**Computed band gaps for crystals that contain potassium**

The table below lists the band gaps of 16 crystals that contain potassium, as calculated with vdW-DF-cx in SIESTA. All calculations start from structures that had previously been relaxed with PBEsol. It should be stated that the mean atomic mass follows from the formula alone and is not a calculated quantity.

| crystal | structure | mean atomic mass (u) | band gap (eV) |
|---|---|---|---|
| KBiO2 | P4mm | 70.02 | 0.79 |
| KLaHf2O6 | Amm2 | 63.10 | 3.49 |
| KLaHf2O6 | Pmm2 | 63.10 | 3.52 |
| Cs2RbKS6 | Cm | 58.27 | 1.46 |
| KLaHfRuO6 | F-43m | 55.36 | 0.00 |
| KLaSn2O6 | P4/mmm | 51.14 | 1.26 |
| KLaRuSnO6 | F-43m | 49.38 | 0.00 |
| KLaRu2O6 | P4/mmm | 47.61 | 0.00 |
| KLaNbRuO6 | F-43m | 46.80 | 0.00 |
| KLaZrRuO6 | F-43m | 46.63 | 0.00 |
| KLaNb2O6 | P4/mmm | 45.98 | 0.00 |
| KLaZr2O6 | Pmm2 | 45.64 | 3.19 |
| KSbO3 | R-3 | 41.77 | 2.84 |
| KLaTi2O6 | Pmm2 | 36.97 | 1.88 |
| RbKAs2F12 | P-1 | 31.40 | 5.21 |
| K2NiF4 | I4/mmm | 30.41 | 0.47 |

Within this set of crystals, the band gap gives no reliable indication of the mean atomic mass. Along KLaTi2O6 1.88 eV, KLaZr2O6 3.19 eV, KLaHf2O6 (Pmm2) 3.52 eV, where a single element descends its group, each step brings an increase in the band gap. Averaged over the 5 crystals that contain ruthenium, the band gap is 0.00 eV. For the remaining crystals the mean is 2.19 eV.